# Debye temperature and maximum zone-centre phonon frequency without LO shift of crystals of three elements

In this example, 7 crystals of three elements are compared. Their Debye temperature and maximum zone-centre phonon frequency without LO shift were calculated with MACE-MPA-0+D3(BJ), using MACE.

```
crystal                elastic Debye temperature (K)  max. phonon at Γ, no LO shift (cm⁻¹)
Zn4Te3Se (Pm)                                  213.4                                 204.2
La2Si2O7 (P2_1/m)                              412.6                                 999.6
ScTa3O9 (Pnma)                                 437.0                                 888.9
TiNiGe (half-Heusler)                          438.1                                 250.7
Sr3ZnO4 (Pm-3m)                                465.0                                 353.8
Ti3VO8 (Cm)                                    559.7                                 810.2
TiSiO4 (I4_1md)                                920.4                                 880.8
```

The lowest Debye temperature in this set, 213.4 K, belongs to Zn4Te3Se, and the highest Debye temperature, 920.4 K, belongs to TiSiO4. In this table, Debye temperature and maximum zone-centre phonon frequency without LO shift are not related in any clear way. The Debye temperature of ScTa3O9 (437.0 K) is close to that of TiNiGe (438.1 K). Their maximum zone-centre phonon frequency without LO shift, however, differs clearly, with 888.9 cm⁻¹ for ScTa3O9 against 250.7 cm⁻¹ for TiNiGe.